For 7 crystals that contain silicon, the minimum direct gaps were calculated with BLYP. The calculations were run in SIESTA 5.4.2, and the results are collected in the table. The calculations were done on structures that had previously been relaxed with r2SCAN. No calculation is needed for the mean atomic mass, which is given by the formula.

```
crystal	structure	mean atomic mass (u)	minimum direct gap (eV)
HfSiO4	I4_1/amd	45	5.68
Si3GeO8	Cmmm	24	3.93
SiC	P6_3mc	20	3.42
CdSiGeSnO7	P1	40	2.49
TiSi3O8	Cmmm	22	1.75
SiGeP2O	P2_1	36	1.52
HfWSi2O8	Imm2	46	0.28
```

The minimum direct gap of HfSiO4, 5.68 eV, is the largest value in the table. At the other end, 0.28 eV is obtained for HfWSi2O8. Between minimum direct gap and mean atomic mass, no clear connection can be made out for these crystals.